Listed are 17 crystals of four elements with their minimum direct gaps, as calculated in GPAW 26.7.0 with PBE0@PBE. These calculations used structures relaxed previously with PBEsol. The mean atomic mass came from the formula, not from the calculations.

| crystal | mean atomic mass (u) | minimum direct gap (eV) |
|---|---|---|
| Cs2SnPbI6 (P4/m) | 135.31 | 1.93 |
| MgCd5Se4S2 (P3m1) | 80.53 | 2.41 |
| Al2GaSb2As (Cm) | 73.69 | 1.54 |
| GaIn2AsP2 (I-4m2) | 72.71 | 1.73 |
| Al4Ga2Sb3As3 (Cm) | 69.79 | 1.66 |
| Al5InSb2As4 (Pmm2) | 66.08 | 1.90 |
| HfZn2PbO6 (R3) | 61.24 | 4.04 |
| ZrGa2PbO6 (R32) | 53.39 | 4.87 |
| BaSrZr2O6 (Pmm2) | 50.34 | 6.15 |
| K2Be2SbAs (P-6m2) | 48.82 | 1.98 |
| Ba2NaBrO6 (Fm-3m) | 47.35 | 3.42 |
| BaCaZr2O6 (P4/mmm) | 45.59 | 5.93 |
| La2YAl3O9 (Cmmm) | 39.44 | 5.99 |
| GaInB2N4 (P2/m) | 32.77 | 4.15 |
| K2MgCl2F2 (I4/mmm) | 30.20 | 7.56 |
| AlGaB2N4 (Amm2) | 21.79 | 5.20 |
| LiSiBO4 (I-4) | 15.69 | 9.78 |

In most pairs of crystals, the one with the larger minimum direct gap had the lower mean atomic mass. The comparison of BaSrZr2O6 with GaInB2N4 ran the other way. With 6.15 eV against 4.15 eV, BaSrZr2O6 had the larger minimum direct gap, yet its mean atomic mass of 50.34 u was higher than the 32.77 u of GaInB2N4. Of the crystals listed, LiSiBO4 had the largest minimum direct gap, 9.78 eV, and Al2GaSb2As the smallest minimum direct gap, 1.54 eV. A mean minimum direct gap of 1.76 eV was found for the 5 crystals that contain arsenic, and of 5.12 eV for the others. Although Cs2SnPbI6 and Al5InSb2As4 were close in minimum direct gap (1.93 eV, 1.90 eV), their mean atomic mass was not: 135.31 u for Cs2SnPbI6, 66.08 u for Al5InSb2As4.